The following table gives 11 films that contain arsenic together with their electron affinity and minimum direct gap, as obtained from LDA calculations run in VASP 6.6.1. Before these calculations, the structures had been relaxed with another method, r2SCAN.

\begin{tabular}{lrrrr}
\hline
crystal & crystal structure & film & electron affinity (eV) & minimum direct gap (eV) \\
\hline
CdSnAs2(11-20) & R-3m & 4.0 Å & 4.220 & 1.382 \\
Al4As3P(010) & Cm & 7.9 Å & 4.018 & 1.748 \\
SrCuAs(11-20) & P6\_3/mmc & 4.2 Å & 2.931 & 0.857 \\
MgBe2As2(11-20) & P-3m1 & 3.8 Å & 3.826 & 1.704 \\
AlInAs2(100) & Pmn2\_1 & 6.2 Å & 4.820 & 0.666 \\
Al4SbAsP2(11-20) & R3m & 8.1 Å & 4.445 & 1.212 \\
AlGa2As3(010) & Imm2 & 6.0 Å & 5.211 & 0.679 \\
In3AsPN(11-20) & P3m1 & 7.9 Å & 4.720 & 0.627 \\
Ga3As2P(100) & I-4m2 & 8.0 Å & 4.284 & 1.240 \\
GaInAs2(11-20) & R3m & 8.3 Å & 4.235 & 0.925 \\
ZnSnAsP(010) & Cc & 12.2 Å & 4.703 & 0.681 \\
\hline
\end{tabular}

Of all the crystals in the table, Al4As3P(010) has the largest minimum direct gap, at 1.748 eV, and In3AsPN(11-20) the smallest minimum direct gap, at 0.627 eV. A larger electron affinity and a smaller minimum direct gap tend to go together in these crystals, even if not every crystal fits the pattern.

Not every pair follows this pattern. Compare CdSnAs2(11-20) and SrCuAs(11-20): CdSnAs2(11-20) has the larger electron affinity, 4.220 eV to 2.931 eV, and still its minimum direct gap, 1.382 eV, is larger than the 0.857 eV of SrCuAs(11-20). If we separate out the 3 crystals that contain indium, their minimum direct gap averages 0.739 eV, against 1.188 eV for the others. In electron affinity, CdSnAs2(11-20) and GaInAs2(11-20) hardly differ (4.220 eV and 4.235 eV). In minimum direct gap, on the other hand, they are clearly different (1.382 eV and 0.925 eV).